### Ionisation energy, electron affinity and band gap for a set of films with (100) faces that contain oxygen

Using VASP with LDA, we obtained the ionisation energy, electron affinity and band gap of 10 films with (100) faces that contain oxygen, listed below. The crystal structures were relaxed beforehand with PBE.

| crystal | crystal structure | film | ionisation energy (eV) | electron affinity (eV) | band gap (eV) |
|---|---|---|---|---|---|
| Ga2O3(100) | C2/m | 12.1 Å | 7.394 | 5.5 | 1.895 |
| ZrHfO4(100) | Cmmm | 10.3 Å | 7.294 | 4.8 | 2.458 |
| TaSi2BiO8(100) | I-4m2 | 10.3 Å | 6.948 | 4.7 | 2.265 |
| MgZnO2(100) | Pmn2_1 | 9.9 Å | 6.118 | 4.1 | 2.023 |
| LiGeBO4(100) | I-4 | 6.8 Å | 7.470 | 4.2 | 3.275 |
| ZrO2(100) | P4_2/nmc | 16.3 Å | 6.047 | 2.7 | 3.342 |
| ScGaO3(100) | C2/m | 12.7 Å | 6.853 | 3.5 | 3.304 |
| TiO2(100) | P4_2/mnm | 7.0 Å | 8.079 | 6.1 | 1.951 |
| NaAuO2(100) | C2/m | 8.9 Å | 5.839 | 5.1 | 0.772 |
| AlGaO3(100) | C2/m | 11.9 Å | 7.469 | 4.5 | 2.995 |

The band gap and the electron affinity broadly move in opposite directions: where the band gap is larger, the electron affinity is mostly smaller. The trend does not hold for ZrHfO4(100) and MgZnO2(100). Although ZrHfO4(100) has the larger band gap (2.458 eV versus 2.023 eV), its electron affinity of 4.8 eV is larger than the 4.1 eV of MgZnO2(100). Among these crystals, TiO2(100) has the largest electron affinity (6.1 eV) and ZrO2(100) the smallest (2.7 eV).